Logged here are 13 crystals of three elements with their mean nearest-neighbour distance and minimum direct gap, computed at the PBEsol level using VASP. The mean atomic mass is not a calculated result. It follows directly from the formula.

| crystal | structure | mean nearest-neighbour distance (Å) | minimum direct gap (eV) | mean atomic mass (u) |
|---|---|---|---|---|
| ZrIrAs | half-Heusler | 2.638 | 0.47 | 119.5 |
| AlGa5Sb6 | Cm | 2.648 | 0.16 | 92.2 |
| InAuS3 | Cc | 2.385 | 1.51 | 81.6 |
| Ga3As2P | P6_3mc | 2.401 | 0.73 | 65.0 |
| BaWO4 | I4_1/amd | 1.938 | 4.48 | 64.2 |
| Mg2TeSe | R-3m | 2.811 | 1.30 | 63.8 |
| ZnI2O6 | P2_1 | 1.867 | 2.95 | 46.1 |
| InAlN2 | Cmmm | 2.113 | 1.83 | 42.5 |
| Mg4CdS5 | P3m1 | 2.455 | 2.12 | 37.0 |
| AlGa2N3 | Immm | 2.066 | 1.39 | 34.7 |
| Si2SnO6 | C2 | 1.662 | 3.50 | 30.1 |
| Ca3MgO4 | Pmmm | 2.281 | 3.89 | 26.1 |
| ScAl2N3 | Cm | 1.916 | 3.02 | 23.5 |

On the whole, crystals with a larger mean nearest-neighbour distance have a smaller minimum direct gap. The tendency is not without exceptions. Mg4CdS5 goes against this: its mean nearest-neighbour distance is larger than that of AlGa2N3 (2.455 Å against 2.066 Å), yet its minimum direct gap is larger (2.12 eV against 1.39 eV).

A further case: Ca3MgO4 has a larger mean nearest-neighbour distance than ZnI2O6 (2.281 Å as opposed to 1.867 Å), and yet the minimum direct gap of Ca3MgO4, 3.89 eV, is larger than that of ZnI2O6, 2.95 eV. Mean minimum direct gap: 3.71 eV for the 4 crystals that contain oxygen, 1.39 eV for all the others.